Calculations with PET-OMat-S in UPET 0.3.1 gave the distance to the site's neighbours and change in volume per atom of 7 point defects in crystals that contain nickel, which are collected in this table.

| crystal | crystal structure | defect | mean distance to neighbours (Å) | change in volume (%) |
|---|---|---|---|---|
| Fe4CoNiPt2 | Cm | 12.5% Ag | 2.6850 | 0.4 |
| TiTaNi4 | F-43m | Zr-doped, cell of 24 atoms | 2.8714 | 1.6 |
| Sr2NiWO6 | I4/m | 16.7% N | 1.9772 | 0.8 |
| HfNi2Si2 | I4/mmm | Mn-doped, cell of 25 atoms | 2.2708 | 0.5 |
| Al2CoNi | P4/mmm | Fe-doped, cell of 32 atoms | 2.4672 | −0.2 |
| CoNi2RuSi8 | P2/m | Cu-doped, cell of 24 atoms | 2.4172 | 0.9 |
| LaNi2As2 | P4/nmm | 12.5% Si | 2.3422 | −0.5 |

No crystal in the table had a change in volume per atom above that of Zr-doped TiTaNi4, which was 1.6 %, or below that of LaNi2As2 with 12.5% Si, which was −0.5 %. Sorting the crystals by change in volume per atom did not bring the distances to the site's neighbours into any clear order.